Crystals that contain antimony: minimum direct gaps

This entry covers 10 crystals that contain antimony. Their minimum direct gaps come from optB88-vdW calculations run in Quantum ESPRESSO. The structures used here come from an earlier relaxation with rev-vdW-DF2. Keep in mind that the mean atomic mass comes straight from the formula, not from the calculations.

| crystal | mean atomic mass (u) | minimum direct gap (eV) |
|---|---|---|
| SnBi2Sb2Te7 (P3m1) | 139 | 0.186 |
| SnBiSbTe4 (R3m) | 137 | 0.256 |
| GeBiSbTe4 (R3m) | 131 | 0.404 |
| Ge2BiSbTe5 (P3m1) | 124 | 0.406 |
| YGe2SbTe5 (P3m1) | 110 | 0.514 |
| ScGe2SbTe5 (P3m1) | 106 | 0.377 |
| GeBiSbSe4 (R3m) | 103 | 0.442 |
| ScGe2SbSe5 (P3m1) | 79 | 0.687 |
| ScGe2SbS5 (P3m1) | 52 | 0.873 |
| BSbN2 (P-3m1) | 40 | 2.331 |

Crystals with a higher mean atomic mass mostly have a smaller minimum direct gap. Ge2BiSbTe5 does not fit this tendency. Its mean atomic mass is higher than that of ScGe2SbTe5 (124 u against 106 u), yet its minimum direct gap is larger (0.406 eV against 0.377 eV). In the series ScGe2SbS5 0.873 eV, ScGe2SbSe5 0.687 eV, ScGe2SbTe5 0.377 eV, only one element changes, moving down its group, and the minimum direct gap goes down at every step.